# Gallium-doped crystals: calculated substitution energy and maximum gap near the Fermi level

This table holds the substitution energy and maximum gap near the Fermi level that I calculated for 16 gallium-doped crystals. The calculations were done with PBE in VASP.

| crystal | crystal structure | defect | substitution energy (eV) | max. gap near the Fermi level (eV) |
|---|---|---|---|---|
| Cu2ZnSnS4 | I-42m | Ga-doped, cell of 32 atoms | −0.73 | 0.285 |
| CdPtF6 | R-3 | Ga-doped, cell of 32 atoms | −0.41 | 0.622 |
| YScInN3 | Imm2 | Ga-doped, cell of 30 atoms | −0.19 | 1.169 |
| Si7Sn | P-43m | Ga-doped, cell of 32 atoms | −0.12 | 0.230 |
| Mg2Zn3O5 | Cm | Ga-doped, cell of 30 atoms | −0.02 | 1.432 |
| Ge2SnTeSe2 | P3m1 | Ga-doped, cell of 24 atoms | 0.20 | 0.385 |
| Si5Ge3 | R3m | Ga-doped, cell of 32 atoms | 0.44 | 0.420 |
| Al5InP6 | Cm | Ga-doped, cell of 24 atoms | 0.46 | 1.669 |
| Si2GeN4 | Cc | Ga-doped, cell of 28 atoms | 0.69 | 3.292 |
| SnO2 | Cmmm | Ga-doped, −2.4% biaxial strain in the (110) plane, cell of 24 atoms | 1.32 | 1.174 |
| ZrSiC2 | P3m1 | Ga-doped, cell of 36 atoms | 1.78 | 0.738 |
| ScAlO3 | R32 | Ga-doped, cell of 40 atoms | 2.87 | 4.198 |
| Li2Al3AgO6 | C2/m | Ga-doped, cell of 36 atoms | 3.05 | 2.260 |
| Si2GeO6 | C2 | Ga-doped, cell of 36 atoms | 5.58 | 4.196 |
| LaTi2TaO8 | I-4m2 | Ga-doped, cell of 36 atoms | 5.78 | 2.729 |
| Ba2ZrTiO6 | Amm2 | Ga-doped, cell of 40 atoms | 5.94 | 2.923 |

As a rule, the substitution energy is higher where the maximum gap near the Fermi level is larger, though not in every case. An exception is Ga-doped YScInN3: its maximum gap near the Fermi level (1.169 eV) is larger than that of Ga-doped Ge2SnTeSe2 (0.385 eV), yet its substitution energy (−0.19 eV) is lower than that of Ga-doped Ge2SnTeSe2 (0.20 eV).

With maximum gaps near the Fermi level of 4.198 eV and 4.196 eV, Ga-doped ScAlO3 and Ga-doped Si2GeO6 are nearly alike in this respect, but not in substitution energy, which is 2.87 eV and 5.58 eV. For the 7 crystals that contain oxygen, the substitution energy averages 3.50 eV. For all other crystals in the table it averages 0.24 eV. Of all the crystals, Ga-doped Ba2ZrTiO6 has the highest substitution energy, at 5.94 eV, and Ga-doped Cu2ZnSnS4 has the lowest, at −0.73 eV.